Screening of crystals that contain silicon: densities

The table below lists the densities of 18 crystals that contain silicon, calculated with PBE in VASP. Unlike the other columns, the mean atomic mass is not a result of the calculations but is obtained from the formula of each crystal.

| crystal | structure | density (g/cm³) | mean atomic mass (u) |
|---|---|---|---|
| Hf4Si | P4/nbm | 11.42 | 148 |
| Zn5Ag2SiTe8 | Cm | 5.44 | 99 |
| SrAuSi2 | P4/mmm | 6.77 | 85 |
| RbZr2Si3 | Pmm2 | 3.96 | 59 |
| HfSi2B2 | P-6m2 | 5.66 | 51 |
| Co2Si | P4/mmm | 6.93 | 49 |
| Si3Se2 | I-4m2 | 3.13 | 48 |
| TaSi5B2 | I4/mmm | 4.12 | 43 |
| CoNi3Si8 | P4/mmm | 4.82 | 38 |
| Si2SnB3 | Imm2 | 3.90 | 35 |
| AlSi2 | rutile | 2.24 | 28 |
| Si3F | P6_3/mmc | 3.02 | 26 |
| ScSi2O3 | I4/mmm | 3.41 | 25 |
| Si3C | P-4m2 | 2.68 | 24 |
| Si2N | P4/mmm | 3.15 | 23 |
| Si3C2 | Pmm2 | 3.38 | 22 |
| BSi2N | P6/mmm | 2.46 | 20 |
| Si3N4 | P1 | 3.11 | 20 |

With a density of 11.42 g/cm³, Hf4Si stands at the top of the set. AlSi2 stands at the bottom, with 2.24 g/cm³. On the whole, a higher density is accompanied by a higher mean atomic mass. One departure from the trend concerns Si3C2 and AlSi2. With 3.38 g/cm³ against 2.24 g/cm³, Si3C2 has the higher density, but its mean atomic mass (22 u) is lower than that of AlSi2 (28 u). The heavier atoms of AlSi2 are offset by the volume they occupy, 20.5 Å³ per atom against 10.6 Å³ for Si3C2. For this reason AlSi2 is the less dense crystal.